### Table of volume per atom, transverse speed of sound and elastic constant C13 for crystals of space group P4/mmm

Calculations with PET-MAD-S 1.6 in UPET were carried out for 8 crystals of space group P4/mmm, and the resulting volume per atom, transverse speed of sound and elastic constant C13 are tabulated below.

```
crystal   volume per atom (Å³)  transverse speed of sound (km/s)  C13 (GPa)
K2AlF5                   16.03                             2.944       14.2
ZnSnTeSe                 25.46                             2.147       22.8
BaMg2Pb                  31.98                             1.643       24.1
MgPbS2                   22.91                             2.523       29.2
RbCu4Te3                 23.86                             1.202       32.4
Na2TiWO6                 11.51                             4.341       68.6
ZrHfC2                   12.83                             4.180       80.7
GaBiN2                   13.58                             3.010      105.3
```

Among the crystals listed, the volume per atom is largest for BaMg2Pb at 31.98 Å³ and smallest for Na2TiWO6 at 11.51 Å³. The transverse speed of sound mostly decreases as the volume per atom increases. ZnSnTeSe does not follow this tendency. Compared with RbCu4Te3, it has the larger volume per atom (25.46 Å³ against 23.86 Å³), but the higher transverse speed of sound (2.147 km/s against 1.202 km/s).